Table of band gaps for crystals of space group Pnnm

This section reports the band gaps of 10 crystals of space group Pnnm. The values were calculated with FLEUR, using WC. Prior to these calculations, the structures had been relaxed using PBEsol. No calculation is involved in the mean atomic mass, which is determined by the formula.

| crystal | band gap (eV) | mean atomic mass (u) |
|---|---|---|
| FeS2 | 0.92 | 39.99 |
| RuSe2 | 0.61 | 86.34 |
| RuP2 | 0.48 | 54.34 |
| LiAgS2 | 0.38 | 44.73 |
| FeSe2 | 0.35 | 71.26 |
| InSe | 0.24 | 96.90 |
| FeSb2 | 0.00 | 99.79 |
| NiSb2 | 0.00 | 100.74 |
| CuSe2 | 0.00 | 73.83 |
| CuAuSn2 | 0.00 | 124.48 |

An inverse relation between band gap and mean atomic mass is observed: a larger band gap mostly goes with a lower mean atomic mass. A counterexample is RuSe2, whose band gap (0.61 eV) is larger than that of LiAgS2 (0.38 eV) but whose mean atomic mass (86.34 u) is higher than the value for LiAgS2 (44.73 u).